## Table of mean nearest-neighbour distance and surface energy for films with (11-20) faces

Here are 13 films with (11-20) faces with their mean nearest-neighbour distance and surface energy. The values come from rigid-ion Morse calculations run in LAMMPS.

```json
[
  {"crystal": "SrCa3O4(11-20)", "crystal structure": "R-3m", "film": "5.2 Å", "mean nearest-neighbour distance (Å)": 2.38, "surface energy (J/m²)": 1.333},
  {"crystal": "SrCaO2(11-20)", "crystal structure": "P-6m2", "film": "8.5 Å", "mean nearest-neighbour distance (Å)": 2.37, "surface energy (J/m²)": 1.141},
  {"crystal": "Mg3ZnO4(11-20)", "crystal structure": "R-3m", "film": "6.0 Å", "mean nearest-neighbour distance (Å)": 2.02, "surface energy (J/m²)": 1.977},
  {"crystal": "ZrZnO3(11-20)", "crystal structure": "R3c", "film": "5.3 Å", "mean nearest-neighbour distance (Å)": 1.99, "surface energy (J/m²)": 2.094},
  {"crystal": "ZnSnO3(11-20)", "crystal structure": "R3c", "film": "8.0 Å", "mean nearest-neighbour distance (Å)": 1.98, "surface energy (J/m²)": 1.962},
  {"crystal": "MgZn3O4(11-20)", "crystal structure": "P3m1", "film": "8.0 Å", "mean nearest-neighbour distance (Å)": 1.94, "surface energy (J/m²)": 1.270},
  {"crystal": "MgZnO2(11-20)", "crystal structure": "R3m", "film": "6.5 Å", "mean nearest-neighbour distance (Å)": 1.92, "surface energy (J/m²)": 1.278},
  {"crystal": "LiAlO2(11-20)", "crystal structure": "R-3m", "film": "11.2 Å", "mean nearest-neighbour distance (Å)": 1.88, "surface energy (J/m²)": 2.643},
  {"crystal": "ScZnAlO4(11-20)", "crystal structure": "R3m", "film": "6.4 Å", "mean nearest-neighbour distance (Å)": 1.88, "surface energy (J/m²)": 1.656},
  {"crystal": "ScAlCu2O4(11-20)", "crystal structure": "P-3m1", "film": "6.0 Å", "mean nearest-neighbour distance (Å)": 1.86, "surface energy (J/m²)": 1.012},
  {"crystal": "MgGeO3(11-20)", "crystal structure": "R-3", "film": "9.9 Å", "mean nearest-neighbour distance (Å)": 1.84, "surface energy (J/m²)": 1.919},
  {"crystal": "ZnGeO3(11-20)", "crystal structure": "R-3", "film": "7.5 Å", "mean nearest-neighbour distance (Å)": 1.84, "surface energy (J/m²)": 1.865},
  {"crystal": "MgSiO3(11-20)", "crystal structure": "R3c", "film": "9.8 Å", "mean nearest-neighbour distance (Å)": 1.72, "surface energy (J/m²)": 1.681}
]
```

Within this table, knowing the surface energy doesn't help much in guessing the mean nearest-neighbour distance. The mean nearest-neighbour distance runs from 1.72 Å for MgSiO3(11-20) up to 2.38 Å for SrCa3O4(11-20).